**Worked example with crystals of space group P3 that contain oxygen: lattice parameter a and effective hole mass**

Here we look at 11 crystals of space group P3 that contain oxygen. For each one, the table gives the lattice parameter a and effective hole mass as calculated with PBEsol using VASP.

| crystal | a (Å) | hole mass (mₑ) |
|---|---|---|
| MgZn4CdO6 | 5.72 | 0.5 |
| HfSi3O8 | 5.31 | 1.5 |
| KNaTeO3 | 6.03 | 1.8 |
| Si3GeO8 | 5.08 | 1.9 |
| K3NaTeSeO6 | 6.05 | 1.9 |
| Ba2SrSi6N2O12 | 7.48 | 2.0 |
| Zr2SiGeO8 | 5.86 | 2.2 |
| Si2GeSnO8 | 5.24 | 2.5 |
| SiGe2SnO8 | 5.23 | 2.7 |
| SiGeSn2O8 | 5.36 | 3.3 |
| CsRbSn2Pb2O7 | 6.17 | 3.7 |

A first guess might be that effective hole mass and lattice parameter a go together, but in this table they show no clear relation. A quick scan shows that the lattice parameter a ranges from 5.08 Å for Si3GeO8 up to 7.48 Å for Ba2SrSi6N2O12.